### Computed effective electron mass and density for selected crystals of three elements

Using CP2K 2026.2 with rev-vdW-DF2, the effective electron mass and density were calculated for each of 7 crystals of three elements, and the table records the results.

| crystal | electron mass (mₑ) | density (g/cm³) |
|---|---|---|
| ZrSi5N8 (I-4) | 1.01 | 3.816 |
| Zn3CdTe4 (P-43m) | 0.06 | 5.447 |
| ZrPtS4 (P2/m) | 0.42 | 5.655 |
| ZrWO5 (Pm) | 0.64 | 6.205 |
| Sr2Bi2Se5 (P-3m1) | 0.18 | 6.006 |
| B3Sb2As (Imm2) | 0.30 | 5.704 |
| MoSeS (Pm) | 0.69 | 5.837 |

Reading down the column, we found the highest density for ZrWO5 (6.205 g/cm³) and the lowest density for ZrSi5N8 (3.816 g/cm³). The density did not follow the effective electron mass in any clear way here.